Here we list minimum direct gaps for 7 crystals of space group Cm that contain phosphorus. The calculations used TASK and were run in VASP. Structure relaxation was done with r2SCAN prior to the calculations listed here. The column for mean atomic mass is taken from the formula. No calculation was needed for it.

| crystal | minimum direct gap (eV) | mean atomic mass (u) |
|---|---|---|
| In2BAsP2 | 0.8 | 63 |
| Al5Ga3As4P4 | 1.0 | 48 |
| GaIn2AsP2 | 1.5 | 73 |
| Al2InBiP2 | 1.6 | 73 |
| Al2InSbP2 | 2.0 | 59 |
| AlIn2AsP2 | 2.1 | 66 |
| Al2InAsP2 | 2.6 | 51 |

Al2InAsP2 has the largest minimum direct gap in the table, 2.6 eV. In2BAsP2 has the smallest minimum direct gap, 0.8 eV. In this table, the minimum direct gap says little about the mean atomic mass. Replacing one element by the next one down its group lowers the minimum direct gap each time: Al2InAsP2 2.6 eV, Al2InSbP2 2.0 eV, Al2InBiP2 1.6 eV.